Calculated values of effective electron mass, elastic constant C13 and static permittivity, crystals of three elements

For 7 crystals of three elements, the effective electron mass, elastic constant C13 and static permittivity were calculated with PBEsol in the unnamed code. The results are given below.

\begin{tabular}{lrrrr}
\hline
crystal & structure & electron mass (mₑ) & C13 (GPa) & static relative permittivity \\
\hline
MgZn3Se4 & P3m1 & 0.1 & 37 & 9.50 \\
CaIn2Te4 & I-4 & 0.3 & 16 & 15.49 \\
Al2TeS2 & I4\_1md & 0.4 & 15 & 8.47 \\
K4BrCl3 & R-3m & 0.4 & 14 & 5.30 \\
HfGeO4 & I4\_1/amd & 0.4 & 143 & 13.87 \\
SrCd2F6 & P-3m1 & 0.5 & 78 & 8.88 \\
Cs2PtI4 & P4/mmm & 0.6 & 6 & 5.66 \\
\hline
\end{tabular}

In general, a higher elastic constant C13 goes with a higher static permittivity in this table. SrCd2F6 is an exception to this: its elastic constant C13 is higher than that of CaIn2Te4 (78 GPa against 16 GPa), yet its static permittivity is lower (8.88 against 15.49). Of the crystals in the table, HfGeO4 has the highest elastic constant C13, at 143 GPa, and Cs2PtI4 has the lowest elastic constant C13, at 6 GPa.